Table of bulk modulus and volume per atom: crystals with the rock-salt structure

For this sheet I ran PBE+SOC calculations in VASP on 6 crystals with the rock-salt structure. The table gives the resulting bulk modulus and volume per atom.

<table>
<tr><th>crystal</th><th>bulk modulus (GPa)</th><th>volume per atom (Å³)</th></tr>
<tr><td>GeS</td><td>64.95</td><td>20.079</td></tr>
<tr><td>MgS</td><td>74.77</td><td>17.811</td></tr>
<tr><td>GeSe</td><td>58.68</td><td>22.730</td></tr>
<tr><td>MgSe</td><td>61.09</td><td>20.854</td></tr>
<tr><td>MgO</td><td>152.46</td><td>9.571</td></tr>
<tr><td>MgTe</td><td>46.11</td><td>26.675</td></tr>
</table>

The volume per atom ranges from 9.571 Å³ for MgO up to 26.675 Å³ for MgTe. Sorting the crystals by bulk modulus gives exactly the reverse of their order by volume per atom, without exception. When I follow one element down its group, the volume per atom increases without exception: MgO 9.571 Å³, MgS 17.811 Å³, MgSe 20.854 Å³, MgTe 26.675 Å³.